For 9 single layers, the table gives the ionisation energy and band gap. These are calculated values, obtained with HSE06 in VASP. The atomic positions and cell shapes come from an earlier relaxation with PBE+D3(BJ).

```
crystal	ionisation energy (eV)	band gap (eV)
AgI	6.36	3.12
Al2SeS	6.65	2.87
W3MoS8	6.17	2.46
Pt3SnS8	6.86	2.32
NbAlBr2N2	6.19	2.09
Bi4Te5Se	5.72	1.39
ZrHfSe4	5.99	1.06
CrGeTe3	5.16	0.99
InBiTeSe2	5.67	0.96
```

On the whole, the band gap is larger where the ionisation energy is higher, although this is a tendency and not a strict rule. One exception: Pt3SnS8 has a higher ionisation energy than AgI (6.86 eV against 6.36 eV), while its band gap is smaller (2.32 eV against 3.12 eV). The ionisation energy is highest for Pt3SnS8, at 6.86 eV, and lowest for CrGeTe3, at 5.16 eV.